# Outward shift of the neighbours and maximum gap near the Fermi level of gallium vacancies in crystals that contain antimony

Calculated values of the outward shift of the neighbours and maximum gap near the Fermi level are reported for 9 gallium vacancies in crystals that contain antimony. All calculations were performed with VASP 6.6.1 at the PBEsol level.

| crystal | crystal structure | defect | mean outward shift of neighbours (Å) | max. gap near the Fermi level (eV) |
|---|---|---|---|---|
| AlGa2Sb3 | P3m1 | Ga vacancy (site 2 of 2), cell of 23 atoms | -0.33 | 0.318 |
| Al2GaSb3 | Cm | Ga vacancy, cell of 35 atoms | -0.31 | 0.514 |
| AlGaInSb3 | P3m1 | Ga vacancy, cell of 23 atoms | -0.28 | 0.228 |
| Al2Ga4SbP5 | Cm | Ga vacancy (site 2 of 4), cell of 23 atoms | -0.14 | 0.526 |
| Al2GaSbAs2 | P3m1 | Ga vacancy, cell of 23 atoms | -0.30 | 0.307 |
| GaAlSb2 | Pm | Ga vacancy (site 1 of 3), cell of 23 atoms | -0.27 | 0.214 |
| Al3GaSbAs3 | R3m | Ga vacancy, cell of 31 atoms | -0.30 | 0.461 |
| Al2GaSbP2 | P3m1 | Ga vacancy, cell of 23 atoms | -0.16 | 0.393 |
| Al2Ga2SbAs3 | R3m | Ga vacancy (next to 4 As), cell of 31 atoms | -0.20 | 0.340 |

A clear connection between outward shift of the neighbours and maximum gap near the Fermi level cannot be established from these data. The upper end of the maximum gap near the Fermi level range is occupied by the Ga vacancy in Al2Ga4SbP5 (0.526 eV) and the lower end by the Ga vacancy in GaAlSb2 (0.214 eV).